**Table of density of states near the Fermi level and work function: films with (110) faces**

The table gives density of states near the Fermi level and work function for 6 films with (110) faces, calculated with revPBE in VASP. All calculations use structures relaxed with PBE.

| crystal | crystal structure | film | DOS within 0.2 eV of the Fermi level (states/eV per atom) | work function (eV) |
|---|---|---|---|---|
| Al2NiCu(110) | P4/mmm | 6.2 Å | 0.423 | 4.546 |
| Ba2InBi(110) | Amm2 | 3.6 Å | 0.807 | 2.345 |
| WMo3(110) | P4/mmm | 9.0 Å | 0.912 | 4.502 |
| MnCoPd2(110) | Pmmm | 8.9 Å | 0.978 | 4.524 |
| Fe2CoCu(110) | Pmmm | 8.3 Å | 1.014 | 4.648 |
| CoNiW2(110) | Pmmm | 8.7 Å | 1.080 | 4.945 |

Density of states near the Fermi level and work function tend to rise together in this table. The tendency fails for WMo3(110) and Al2NiCu(110): density of states near the Fermi level 0.912 states/eV per atom against 0.423 states/eV per atom, work function 4.502 eV against 4.546 eV. The crystal with the higher density of states near the Fermi level, WMo3(110), has the smaller work function. Averaged over the 3 crystals that contain cobalt, the density of states near the Fermi level is 1.024 states/eV per atom, against 0.714 states/eV per atom for the rest.